# Worked example on elemental crystals: shear modulus and elastic constant C11

The table below listed the shear modulus and elastic constant C11 of 17 elemental crystals, all calculated with PET-OMat-S in UPET 0.3.1.

```
crystal  structure  shear modulus (GPa)  C11 (GPa)
Na             bcc                  2.6       8.94
Sr             fcc                  5.5      14.27
Ac             fcc                  6.1      22.43
Y              fcc                 16.4      46.56
Er             fcc                 18.6      51.68
Bi             fcc                 10.7      56.48
Y              hcp                 18.4      58.27
Mg             hcp                 19.7      59.51
Ge         diamond                 42.0      95.89
Hf             fcc                 39.1     116.01
Pa          I4/mmm                 35.7     117.98
Al             hcp                 13.7     121.69
Sb           Pm-3m                 27.9     132.50
Ti          P6/mmm                 63.0     203.03
Cu             hcp                 48.1     212.06
Pd             hcp                 34.8     212.52
C              R-3                471.6    1057.92
```

On the whole, the shear modulus was higher where the elastic constant C11 was higher. One exception was Al. Its elastic constant C11 of 121.69 GPa was higher than the 59.51 GPa of Mg, but its shear modulus of 13.7 GPa was lower than the 19.7 GPa of Mg. The shear modulus was highest for C and lowest for Na, with values of 471.6 GPa and 2.6 GPa.